# Defect formation energy and density of states near the Fermi level of point defects in crystals that contain tin from calculation

We calculated the defect formation energy and density of states near the Fermi level of 12 point defects in crystals that contain tin using PBEsol as implemented in VASP 6.6.1, and the results are collected in the following table.

\begin{tabular}{lrrrr}
\hline
crystal & crystal structure & defect & defect formation energy (eV) & DOS within 0.4 eV of the Fermi level (states/eV per atom) \\
\hline
Ni3Sn & P6\_3/mmc & Ni vacancy, cell of 23 atoms & 0.645 & 0.77 \\
ScSn3 & P6\_3/mmc & Sc vacancy, cell of 23 atoms & 1.468 & 0.56 \\
Nb2SnC & P6\_3/mmc & Nb-on-Sn antisite, cell of 32 atoms & 1.047 & 0.50 \\
Ni2CuAg3Sn2 & Amm2 & Cu vacancy, cell of 31 atoms & 0.426 & 0.50 \\
Si4Ge2SnC3 & R3m & Li interstitial, cell of 31 atoms & 0.793 & 0.20 \\
SiGe2Sn & R3m & Ge interstitial, cell of 29 atoms & 2.189 & 0.17 \\
Si5Sn3 & P1 & Si-on-Sn antisite (next to 1 Si and 3 Sn), cell of 32 atoms & 0.146 & 0.15 \\
Si2GeSnC2 & Cm & C vacancy (next to 3 Si and 1 Sn), cell of 35 atoms & 0.916 & 0.15 \\
ZnSnSbAs & R3m & As-on-Sn antisite, cell of 28 atoms & 0.639 & 0.14 \\
Ge3Sn & P6\_3mc & Sn-on-Ge antisite (next to 1 Ge and 3 Sn), cell of 32 atoms & 0.176 & 0.12 \\
SiGe3Sn2 & P3m1 & Ge-on-Si antisite, cell of 24 atoms & -0.159 & 0.09 \\
Si2GeSn & P3m1 & Si-on-Ge antisite, cell of 36 atoms & 0.043 & 0.09 \\
\hline
\end{tabular}

The defect formation energy is highest for the Ge interstitial in SiGe2Sn (2.189 eV) and lowest for the Ge-on-Si antisite in SiGe3Sn2 (-0.159 eV). The defect formation energy and the density of states near the Fermi level tend to increase together, so that crystals whose defect formation energy is higher mostly show a higher density of states near the Fermi level. For the Ge interstitial in SiGe2Sn and the Ni vacancy in Ni3Sn the tendency does not hold. With 2.189 eV, the defect formation energy of the Ge interstitial in SiGe2Sn is higher than the 0.645 eV of the Ni vacancy in Ni3Sn, yet its density of states near the Fermi level, 0.17 states/eV per atom, is lower than 0.77 states/eV per atom. Another case of this kind is the C vacancy in Si2GeSnC2, whose defect formation energy of 0.916 eV exceeds the 0.426 eV of the Cu vacancy in Ni2CuAg3Sn2, yet whose density of states near the Fermi level of 0.15 states/eV per atom is lower than the corresponding 0.50 states/eV per atom. Defect energies are for neutral defects and for atoms exchanged with the pure elements.